**Computed electron affinity, band gap and surface energy for films with (11-20) faces**

This section records the electron affinity, band gap and surface energy calculated for 11 films with (11-20) faces. All values came from PBE+D4 calculations carried out in CP2K.

| crystal | crystal structure | film | electron affinity (eV) | band gap (eV) | surface energy (J/m²) |
|---|---|---|---|---|---|
| B2SbAs(11-20) | R3m | 7.0 Å | 4.5 | 0.4 | 1.5 |
| BP(11-20) | wurtzite | 14.4 Å | 4.5 | 0.8 | 2.1 |
| GaInSbN(11-20) | P3m1 | 3.9 Å | 3.6 | 1.4 | 0.4 |
| Cd2HgSeS2(11-20) | P3m1 | 6.3 Å | 4.2 | 1.4 | 0.5 |
| CdSe(11-20) | wurtzite | 10.8 Å | 4.4 | 1.4 | 0.4 |
| AlGaInAs3(11-20) | P3m1 | 4.1 Å | 3.7 | 1.7 | 0.7 |
| ZnCdTe2(11-20) | P3m1 | 6.8 Å | 3.4 | 2.0 | 0.3 |
| MgO(11-20) | P6_3/mmc | 5.2 Å | 2.3 | 2.9 | 1.3 |
| Li4SeS(11-20) | R-3m | 10.4 Å | 2.2 | 3.2 | 0.6 |
| CaCdF4(11-20) | R-3m | 7.6 Å | 3.2 | 3.8 | 0.7 |
| KBrO3(11-20) | R3m | 5.9 Å | 2.4 | 4.2 | 0.2 |

On the whole, where the band gap was larger, the electron affinity was smaller. Compared with MgO(11-20), CaCdF4(11-20) had a larger band gap, 3.8 eV against 2.9 eV, and yet a larger electron affinity, 3.2 eV against 2.3 eV, contrary to the tendency. A further exception was KBrO3(11-20): its band gap of 4.2 eV was larger than that of Li4SeS(11-20) (3.2 eV), yet its electron affinity (2.4 eV) was larger than the 2.2 eV found for Li4SeS(11-20). The largest band gap in the table was that of KBrO3(11-20) (4.2 eV), and the smallest was that of B2SbAs(11-20) (0.4 eV).